## The elastic constant C11, Young's modulus and lattice parameter a of crystals with the half-Heusler structure

Here are 9 crystals with the half-Heusler structure, each with its elastic constant C11, Young's modulus and lattice parameter a as calculated by PET-OMat-S. The calculations were run in UPET.

```json
[
  {"crystal": "TiPdSi", "C11 (GPa)": 209, "Young's modulus (GPa)": 161.29, "a (Å)": 5.8736},
  {"crystal": "TiPtSi", "C11 (GPa)": 231, "Young's modulus (GPa)": 185.94, "a (Å)": 5.8956},
  {"crystal": "InNiSn", "C11 (GPa)": 131, "Young's modulus (GPa)": 90.37, "a (Å)": 6.2317},
  {"crystal": "TaInPt", "C11 (GPa)": 219, "Young's modulus (GPa)": 149.64, "a (Å)": 6.2647},
  {"crystal": "InCuSn", "C11 (GPa)": 94, "Young's modulus (GPa)": 51.35, "a (Å)": 6.4147},
  {"crystal": "YNiBi", "C11 (GPa)": 164, "Young's modulus (GPa)": 127.64, "a (Å)": 6.4874},
  {"crystal": "LuPdSb", "C11 (GPa)": 145, "Young's modulus (GPa)": 120.01, "a (Å)": 6.5192},
  {"crystal": "SrCuSb", "C11 (GPa)": 96, "Young's modulus (GPa)": 28.31, "a (Å)": 6.8008},
  {"crystal": "BaSrSn", "C11 (GPa)": 45, "Young's modulus (GPa)": 28.96, "a (Å)": 8.2485}
]
```

As a rule of thumb, the Young's modulus runs against the lattice parameter a here. A crystal whose lattice parameter a is larger mostly has a Young's modulus that is lower. Compare YNiBi and InNiSn: the lattice parameter a is larger for YNiBi (6.4874 Å, against 6.2317 Å), while the Young's modulus is higher (127.64 GPa, against 90.37 GPa).

A further exception appears with LuPdSb and InCuSn. The lattice parameter a of LuPdSb is larger, at 6.5192 Å compared with 6.4147 Å for InCuSn, but its Young's modulus, 120.01 GPa, is higher than that of InCuSn, which is 51.35 GPa. No crystal here exceeds BaSrSn in lattice parameter a, which reaches 8.2485 Å, and none falls below TiPdSi, at 5.8736 Å.